The following table covers 7 crystals of space group P4_2/mnm. Their band gap on the k-point mesh, volume per atom and maximum atomic spin moment are not measured values but results of PBE+U calculations that I carried out with VASP. Gaps under 0.1 eV are given as zero. The mean atomic mass follows directly from the formula and does not depend on the calculations.

| crystal | gap on the k-point mesh (eV) | volume per atom (Å³) | mean atomic mass (u) | max. spin moment of an atom (μB) |
|---|---|---|---|---|
| GdHf2Al2 | 0.00 | 21.6 | 114 | 7.1 |
| GdNi4Sn2 | 0.00 | 16.6 | 90 | 7.0 |
| Mn2HgF6 | 1.50 | 14.9 | 47 | 4.7 |
| NaFeAg2O3 | 0.69 | 14.5 | 49 | 3.1 |
| V2BiO6 | 0.00 | 12.0 | 45 | 0.9 |
| Li2CrF6 | 1.69 | 10.9 | 20 | 2.0 |
| Mn2SeO6 | 0.47 | 10.7 | 32 | 3.9 |

Among these crystals, the volume per atom reaches its maximum of 21.6 Å³ for GdHf2Al2 and its minimum of 10.7 Å³ for Mn2SeO6. Crystals with a larger volume per atom mostly have a higher mean atomic mass as well. Mn2HgF6 does not fit this tendency: its volume per atom is larger than that of NaFeAg2O3 (14.9 Å³ against 14.5 Å³), yet its mean atomic mass is lower (47 u against 49 u). Crystals that contain oxygen, of which there are 3, average 12.4 Å³ in volume per atom, while the others average 16.0 Å³.